This entry collects 15 point defects in crystals that contain tin. For each one, the change in volume per atom and distance to the site's neighbours were calculated with LDA, and the runs were done in VASP 6.6.1.

```
crystal     crystal structure                                                               defect  change in volume (%)  mean distance to neighbours (Å)
Sn2SeS3                  P3m1                     8.33% Br, −1% biaxial strain in the (0001) plane                 2.172                             2.83
Si2Ge2SnC                P3m1                                           Bi-doped, cell of 24 atoms                 1.991                             2.44
Ba2SrSn3O9              P-3m1                                            N-doped, cell of 30 atoms                 0.678                             2.07
Sn4Se3S5                 P3m1                                                             8.33% Bi                 0.530                             2.81
Ta3Sn                   Pm-3n                                                               25% In                 0.083                             2.93
Si5SnC6                  P3m1                                            N-doped, cell of 48 atoms                -0.339                             1.94
Si5Sn3                    R3m  P-doped, +1.6% biaxial strain in the (0001) plane, cell of 32 atoms                -0.596                             2.46
Zr3Ag3Sn2                P4mm                                                             12.5% Al                -0.852                             2.93
CuAu2Sn3               Cmc2_1                                                             8.33% As                -1.016                             2.72
AuSn                NiAs type                                                             6.25% Pd                -1.241                             2.75
PtSn2                fluorite                                           Ni-doped, cell of 24 atoms                -1.395                             2.70
Au5Sn                     R32                                           Zn-doped, cell of 24 atoms                -1.707                             2.84
SnPbSe2                  R-3m                                           Ag-doped, cell of 28 atoms                -1.978                             2.87
SnO2                   rutile                                                               25% Pd                -3.658                             1.99
Ge3Sn                  Pmn2_1                                                              16.7% B               -12.556                             2.11
```

Within this table, the distance to the site's neighbours and the change in volume per atom look unrelated. Of all entries, Sn2SeS3 with 8.33% Br has the largest change in volume per atom (2.172 %) and Ge3Sn with 16.7% B has the smallest change in volume per atom (-12.556 %).